**Calculated formation energy, mean nearest-neighbour distance and effective electron mass of crystals of space group I-42m**

The table lists the formation energy, mean nearest-neighbour distance and effective electron mass of 15 crystals of space group I-42m. All values were calculated with r2SCAN in the unnamed plane-wave code.

| crystal | formation energy (eV/atom) | mean nearest-neighbour distance (Å) | electron mass (mₑ) |
|---|---|---|---|
| Zr3HfO8 | -3.7287 | 2.07 | 0.9 |
| BaCaTi2O6 | -3.3811 | 2.10 | 1.2 |
| CaBe3O4 | -2.7277 | 1.74 | 0.5 |
| TaNb3Ga4O16 | -2.5203 | 1.97 | 0.6 |
| Na3PO4 | -2.3336 | 1.83 | 0.5 |
| LaGa2BiO6 | -2.2696 | 2.07 | 0.4 |
| Zn2AlAgO4 | -1.8173 | 1.89 | 0.3 |
| Na3NbO8 | -1.4577 | 1.75 | 2.5 |
| Mg2AlCuSe4 | -1.0952 | 2.45 | 0.2 |
| Zn2AlAgS4 | -0.9532 | 2.31 | 0.2 |
| MgCu2SiS4 | -0.8659 | 2.22 | 0.3 |
| InCd2AgSe4 | -0.6486 | 2.62 | 0.1 |
| MgAg2SiSe4 | -0.6022 | 2.42 | 0.2 |
| In3TlS4 | -0.4128 | 2.71 | 0.6 |
| Ag3PS4 | -0.2718 | 2.25 | 0.2 |

- There is a trend between the mean nearest-neighbour distance and the formation energy. Crystals with a larger mean nearest-neighbour distance mostly show a higher formation energy.
- An exception is BaCaTi2O6. Its mean nearest-neighbour distance of 2.10 Å is larger than the 1.75 Å of Na3NbO8. Its formation energy of -3.3811 eV/atom is lower than the -1.4577 eV/atom of Na3NbO8.
- This is not the only exception. For Zr3HfO8 and Na3PO4, the mean nearest-neighbour distance is 2.07 Å and 1.83 Å, so Zr3HfO8 has the larger mean nearest-neighbour distance. The formation energy is -3.7287 eV/atom for Zr3HfO8 and -2.3336 eV/atom for Na3PO4, so the formation energy of Zr3HfO8 is lower.
- In this table, the formation energy of Ag3PS4 is the highest, at -0.2718 eV/atom. That of Zr3HfO8 is the lowest, at -3.7287 eV/atom.
- A mean formation energy of -2.5295 eV/atom holds for the 8 crystals that contain oxygen. The other crystals have a mean formation energy of -0.6928 eV/atom.